## Table of volume per atom, density and minimum direct gap for crystals of space group P3m1 that contain selenium

For 7 crystals of space group P3m1 that contain selenium, the volume per atom, density and minimum direct gap below were calculated with PBE+D3(BJ) using VASP.

```
crystal	volume per atom (Å³)	density (g/cm³)	minimum direct gap (eV)
ZrHf3Se4S4	22.93	6.5	0.629
PtSn2Se2S4	21.74	6.1	1.212
Sn5Se9S	25.26	5.9	0.756
Zr2Se3S	23.73	5.3	0.888
Ga4In4Se7S	26.50	5.2	0.470
YGaSe3	26.14	5.0	0.323
Al4Se3S	23.69	3.3	2.217
```

A larger volume per atom tends to go with a smaller minimum direct gap. Against this, Zr2Se3S has a larger volume per atom than ZrHf3Se4S4 (23.73 Å³ against 22.93 Å³) but a larger minimum direct gap (0.888 eV against 0.629 eV). The volume per atom ranges from 21.74 Å³ for PtSn2Se2S4 to 26.50 Å³ for Ga4In4Se7S. Calculations of this kind do not show whether all of these crystals can be made. Some exist only on paper.